Calculations with PBEsol in VASP 6.6.1 yielded the basal-plane product of resistivity and mean free path and lattice parameter c of 8 crystals of the NiAs type, which are listed below.

| crystal | basal-plane product of resistivity and mean free path (×10⁻¹⁶ Ω m²) | c (Å) |
|---|---|---|
| AlCo | 9.89 | 7.6523 |
| CdAu | 11.94 | 5.3999 |
| CdRh | 21.38 | 4.8261 |
| PdTe | 11.65 | 5.6201 |
| PtSn | 8.49 | 5.4407 |
| PdSe | 16.33 | 5.6363 |
| PdS | 22.16 | 5.6536 |
| AlNi | 14.70 | 7.6780 |

Of all entries, PdS shows the largest basal-plane product of resistivity and mean free path, 22.16 ×10⁻¹⁶ Ω m², and PtSn the smallest, 8.49 ×10⁻¹⁶ Ω m². We find no systematic dependence of the lattice parameter c on the basal-plane product of resistivity and mean free path among these crystals. Down the group, the basal-plane product of resistivity and mean free path decreases at each step: PdS 22.16 ×10⁻¹⁶ Ω m², PdSe 16.33 ×10⁻¹⁶ Ω m², PdTe 11.65 ×10⁻¹⁶ Ω m².